For 16 films that contain niobium, the density of states near the Fermi level and work function were calculated with RPBE, using SIESTA 5.4.2. The results are collected in the following table. Before these calculations, the structures had been relaxed with a different method, PBE.

```
crystal	crystal structure	film	DOS within 0.2 eV of the Fermi level (states/eV per atom)	work function (eV)
HfNbC2(001)	–	9 Å, Nb at the surface	0.20	3.516
Ta2NbN3(10-10)	P-62m	17.7 Å	0.30	3.919
Hf3TiNb2N6(100)	C2/m	13.4 Å	0.35	2.099
NbVO4(100)	P-42_1m	9.4 Å	0.40	5.191
NbWO4(100)	I-4m2	4.0 Å	0.44	3.600
Nb2CN(100)	C2/m	6.7 Å	0.45	2.945
NbReSi(10-10)	P-62m	11.9 Å	0.52	4.049
TaNb3O8(010)	Cmmm	7.0 Å	0.56	3.811
TaNb5N6(10-10)	P-62m	8.9 Å	0.56	3.480
Ta2NbC3(001)	Immm	4.8 Å	0.63	3.781
HfTi2NbSi4(010)	–	10 Å, Nb at the surface	0.64	3.761
TaNbAsP(100)	Imm2	6.7 Å	0.65	4.257
ScNb2VB4(010)	Amm2	8.3 Å	0.69	3.223
TiNb3N4(11-20)	P-6m2	4.4 Å	0.75	3.251
NbMo(110)	CsCl type	11.4 Å	0.84	3.968
TaNb3Ru4(010)	Cmmm	18.0 Å	0.88	3.815
```

Across these crystals, the work function did not follow the density of states near the Fermi level in any recognisable way. The values of the density of states near the Fermi level spanned the range between HfNbC2(001), with 0.20 states/eV per atom, and TaNb3Ru4(010), with 0.88 states/eV per atom. The 3 crystals that contain hafnium had a mean density of states near the Fermi level of 0.40 states/eV per atom, the others one of 0.59 states/eV per atom.